The density of states near the Fermi level, density and mean nearest-neighbour distance shown below were computed for 12 crystals that contain tellurium using LAK in VASP.

```
crystal	structure	DOS within 0.2 eV of the Fermi level (states/eV per atom)	density (g/cm³)	mean nearest-neighbour distance (Å)
BiTe	rock salt	0.830	7.67	3.3145
LaTe	rock salt	0.702	6.16	3.3001
YTe	rock salt	0.587	5.89	3.1246
Sc2AsTe	R-3m	0.479	5.11	2.8079
ZrTe	NiAs type	0.403	7.27	2.9659
AlSnTe2	P4/mmm	0.385	5.44	3.1067
AlAuTe2	P-3m1	0.336	7.65	2.9182
CdTe	rock salt	0.310	6.61	3.1128
CrTeO6	P4/mmm	0.227	4.54	1.8314
NaSc2AgTe2Se2	P4/mmm	0.221	5.24	2.9002
Ir3Te5Se	Cm	0.186	9.73	2.6384
In2TeO2	I4/mmm	0.183	7.00	2.4488
```

On the whole, the density of states near the Fermi level is higher where the mean nearest-neighbour distance is larger, although the trend is not strict. Not every pair follows this pattern. Although CdTe has a larger mean nearest-neighbour distance than Sc2AsTe, 3.1128 Å versus 2.8079 Å, its density of states near the Fermi level of 0.310 states/eV per atom is lower than that of Sc2AsTe, which is 0.479 states/eV per atom. The highest density of states near the Fermi level in the table belongs to BiTe (0.830 states/eV per atom), and the lowest to In2TeO2 (0.183 states/eV per atom). Consider YTe and CdTe: their mean nearest-neighbour distances nearly coincide (3.1246 Å and 3.1128 Å), whereas the density of states near the Fermi level is 0.587 states/eV per atom for the former and 0.310 states/eV per atom for the latter.